### Effective hole mass, effective electron mass and minimum direct gap of crystals that contain tellurium

The table lists the effective hole mass, effective electron mass and minimum direct gap of 17 crystals that contain tellurium. All values were calculated with GLLB-SC in GPAW. A relaxation with PBEsol preceded these calculations.

```
crystal         structure  hole mass (mₑ)  electron mass (mₑ)  minimum direct gap (eV)
MgCdHgTe3            P3m1            0.16                0.07                      0.9
Zn2Cd2Te2SeS         Amm2            0.24                0.12                      1.2
ZnCdTeSe             Pmm2            0.23                0.10                      1.4
HgPb5Te5S              Cm            0.39                0.33                      1.4
Zn2Cd4Te5Se          Pmm2            0.21                0.09                      1.4
Mg2Zn2Te3Se            Pm            0.36                0.14                      1.6
Pb6Te3Se2S           P3m1            0.62                0.38                      1.6
BaTeSe               Fmmm            0.47                0.41                      1.7
Cd6TeSeS4              R3            0.38                0.14                      1.8
AlInCdTe4             I-4            0.28                0.45                      2.1
ZnTe               P6_3mc            0.24                0.11                      2.1
LiInTe2             I-42d            0.48                0.25                      2.6
Mg3PbTe2Se2            Cm            0.73                0.31                      3.4
Mg4TeSe3             P3m1            0.58                0.24                      3.5
Mg3Te2S             I-4m2            0.58                0.29                      4.2
Cs2TeCl6            Fm-3m            2.39                0.75                      4.3
BeTe          zinc blende            0.29                0.35                      4.9
```

The effective electron mass is largest for Cs2TeCl6, 0.75 mₑ, and smallest for MgCdHgTe3, 0.07 mₑ. As a rule, the effective hole mass is larger where the effective electron mass is larger. The rule is not strict. Compare AlInCdTe4 and Mg4TeSe3. The effective electron mass of AlInCdTe4 is larger: 0.45 mₑ against 0.24 mₑ. But its effective hole mass is smaller: 0.28 mₑ against 0.58 mₑ. The tendency also fails for BaTeSe compared with Mg3PbTe2Se2. BaTeSe has the larger effective electron mass (0.41 mₑ against 0.31 mₑ). Its effective hole mass is nevertheless smaller (0.47 mₑ against 0.73 mₑ). Of the crystals listed, 5 contain zinc. Mean effective electron mass: 0.11 mₑ. Mean for the remainder: 0.33 mₑ.